For 15 crystals of space group P-3m1, we calculated the mean nearest-neighbour distance, maximum atomic spin moment and formation energy with PBEsol, using VASP, and the results are collected in the table below.

```json
[
  {"crystal": "LaTiAl2O6", "mean nearest-neighbour distance (Å)": 1.9241, "max. spin moment of an atom (μB)": 0.9, "formation energy (eV/atom)": -2.9563},
  {"crystal": "TiCrN2", "mean nearest-neighbour distance (Å)": 2.0584, "max. spin moment of an atom (μB)": 2.3, "formation energy (eV/atom)": -1.2308},
  {"crystal": "BaSr2Mn3O9", "mean nearest-neighbour distance (Å)": 2.0622, "max. spin moment of an atom (μB)": 2.6, "formation energy (eV/atom)": -2.3253},
  {"crystal": "Ba3SrRu2O9", "mean nearest-neighbour distance (Å)": 2.1407, "max. spin moment of an atom (μB)": 0.2, "formation energy (eV/atom)": -2.1522},
  {"crystal": "La2CeH9", "mean nearest-neighbour distance (Å)": 2.3316, "max. spin moment of an atom (μB)": 0.9, "formation energy (eV/atom)": -0.6004},
  {"crystal": "Mn2CoNiSi2", "mean nearest-neighbour distance (Å)": 2.3325, "max. spin moment of an atom (μB)": 2.4, "formation energy (eV/atom)": -0.4917},
  {"crystal": "Co6Cu", "mean nearest-neighbour distance (Å)": 2.4195, "max. spin moment of an atom (μB)": 1.6, "formation energy (eV/atom)": 0.0333},
  {"crystal": "Ni3Pd", "mean nearest-neighbour distance (Å)": 2.4820, "max. spin moment of an atom (μB)": 0.8, "formation energy (eV/atom)": 0.1041},
  {"crystal": "Fe2Pt", "mean nearest-neighbour distance (Å)": 2.5868, "max. spin moment of an atom (μB)": 2.7, "formation energy (eV/atom)": 0.0267},
  {"crystal": "MnNiTe2", "mean nearest-neighbour distance (Å)": 2.6667, "max. spin moment of an atom (μB)": 3.3, "formation energy (eV/atom)": -0.1312},
  {"crystal": "LuMn2Sb2", "mean nearest-neighbour distance (Å)": 2.6751, "max. spin moment of an atom (μB)": 3.4, "formation energy (eV/atom)": -0.1570},
  {"crystal": "YMn2Sb2", "mean nearest-neighbour distance (Å)": 2.6869, "max. spin moment of an atom (μB)": 3.4, "formation energy (eV/atom)": -0.2433},
  {"crystal": "Mn3Te2Se", "mean nearest-neighbour distance (Å)": 2.6926, "max. spin moment of an atom (μB)": 3.9, "formation energy (eV/atom)": -0.0405},
  {"crystal": "MnPd9Pt2", "mean nearest-neighbour distance (Å)": 2.7220, "max. spin moment of an atom (μB)": 3.9, "formation energy (eV/atom)": -0.0822},
  {"crystal": "Mn2ZnTe3", "mean nearest-neighbour distance (Å)": 2.7886, "max. spin moment of an atom (μB)": 3.8, "formation energy (eV/atom)": -0.0348}
]
```

The mean nearest-neighbour distance and the maximum atomic spin moment largely move together, so a larger mean nearest-neighbour distance mostly comes with a larger maximum atomic spin moment. The trend does not hold for Ni3Pd and BaSr2Mn3O9. Although the mean nearest-neighbour distance of Ni3Pd, 2.4820 Å, is larger than that of BaSr2Mn3O9, 2.0622 Å, its maximum atomic spin moment is smaller, at 0.8 μB against 2.6 μB. The mean maximum atomic spin moment is 3.3 μB among the 8 crystals that contain manganese and 1.3 μB among the rest. With an almost equal mean nearest-neighbour distance, 2.3316 Å for La2CeH9 and 2.3325 Å for Mn2CoNiSi2, the two crystals still differ clearly in their maximum atomic spin moment: 0.9 μB against 2.4 μB.